Using SevenNet at the SevenNet-0 level, I obtained the volume per atom, estimated Vickers hardness and maximum zone-centre phonon frequency without LO shift for 17 crystals of two elements, as tabulated below. I list the mean atomic mass for reference. It follows from the chemical formula rather than from the calculations.

| crystal | mean atomic mass (u) | volume per atom (Å³) | estimated Vickers hardness (GPa) | max. phonon at Γ, no LO shift (cm⁻¹) |
|---|---|---|---|---|
| InSb (wurtzite) | 118.3 | 36.6 | 1.93 | 153.8 |
| GeSn (zinc blende) | 95.7 | 30.0 | 1.76 | 185.5 |
| InAs (zinc blende) | 94.9 | 29.7 | 2.46 | 187.8 |
| InAs (wurtzite) | 94.9 | 29.6 | 2.45 | 189.3 |
| Ge9Sn (R3m) | 77.2 | 25.0 | 1.52 | 204.4 |
| SiSn (Imm2) | 73.4 | 27.3 | 2.54 | 429.1 |
| InP (wurtzite) | 72.9 | 26.4 | 4.50 | 312.9 |
| InP (zinc blende) | 72.9 | 26.4 | 4.69 | 273.5 |
| GaAs (wurtzite) | 72.3 | 23.8 | 4.06 | 219.7 |
| InN (wurtzite) | 64.4 | 16.1 | 7.23 | 532.2 |
| SiGe (Imm2) | 50.4 | 22.0 | 4.95 | 387.3 |
| GaP (zinc blende) | 50.3 | 20.9 | 4.15 | 287.1 |
| GaN (zinc blende) | 41.9 | 11.7 | 12.84 | 471.2 |
| Ge3C5 (P-43m) | 34.7 | 10.2 | 18.71 | 925.5 |
| Si9Ge (I-4) | 32.5 | 20.7 | 6.95 | 404.8 |
| Si9Ge (R3m) | 32.5 | 20.7 | 6.91 | 411.1 |
| BP (zinc blende) | 20.9 | 11.6 | 10.48 | 574.4 |

Across the table, the estimated Vickers hardness and the volume per atom broadly move in opposite directions. An exception is found for InAs (zinc blende) and Ge9Sn: the estimated Vickers hardness of InAs (zinc blende) is higher (2.46 GPa against 1.52 GPa), yet its volume per atom is larger (29.7 Å³ against 25.0 Å³). The tendency fails as well for InP (zinc blende) against GaAs: the estimated Vickers hardness is higher for InP (zinc blende) (4.69 GPa vs. 4.06 GPa), but the volume per atom of InP (zinc blende) is larger (26.4 Å³ vs. 23.8 Å³). The series InN 7.23 GPa, InP (wurtzite) 4.50 GPa, InAs (wurtzite) 2.45 GPa, InSb 1.93 GPa shows a steady decline in estimated Vickers hardness from one member to the next. In terms of estimated Vickers hardness, Ge3C5 (18.71 GPa) and Ge9Sn (1.52 GPa) mark the two ends of the set. I find a mean estimated Vickers hardness of 1.94 GPa for the 3 crystals that contain tin, and of 6.59 GPa for all others.